Calculated maximum atomic spin moment and gap between filled and empty levels: point defects in crystals that contain boron

Here 8 point defects in crystals that contain boron are listed with maximum atomic spin moment and gap between filled and empty levels. These values were calculated in GPAW 26.7.0 with HSE06@PBE. Relaxation of the structures was done separately, with PBEsol.

```
crystal,crystal structure,defect,max. spin moment of an atom (μB),gap between filled and empty levels (eV)
Al2GaB3N6,Cm,"N vacancy (next to 2 Al and 2 B), cell of 35 atoms",0.08,1.1
AlB3N4,Amm2,"N vacancy (next to 4 B), cell of 47 atoms",0.10,0.8
BaB2S4,Cc,"B interstitial, cell of 29 atoms",0.11,1.4
Ba2MgB2O6,R-3m,12.5% Si,0.20,2.3
B3PC6N2,P1,"O-doped, cell of 48 atoms",0.20,1.2
K3Na3B2S6,P-1,"Sb-doped, cell of 28 atoms",0.27,1.2
CsRbB2C14,Imm2,"B vacancy, cell of 35 atoms",0.29,1.6
TaBO4,I4_1/amd,"W-doped, cell of 36 atoms",0.67,2.2
```

Crystals with a larger maximum atomic spin moment mostly have a larger gap between filled and empty levels as well. The rule has exceptions. The tendency fails for the B vacancy in CsRbB2C14 and Ba2MgB2O6 with 12.5% Si. The maximum atomic spin moment is 0.29 μB for the B vacancy in CsRbB2C14 and 0.20 μB for Ba2MgB2O6 with 12.5% Si. The gap between filled and empty levels is 1.6 eV for the B vacancy in CsRbB2C14 and 2.3 eV for Ba2MgB2O6 with 12.5% Si, so that of the B vacancy in CsRbB2C14 is smaller. Of the crystals in the table, W-doped TaBO4 has the largest maximum atomic spin moment, at 0.67 μB. The smallest maximum atomic spin moment belongs to the N vacancy in Al2GaB3N6, at 0.08 μB. Crystals that contain nitrogen number 3. Their maximum atomic spin moment averages 0.13 μB. The rest average 0.31 μB.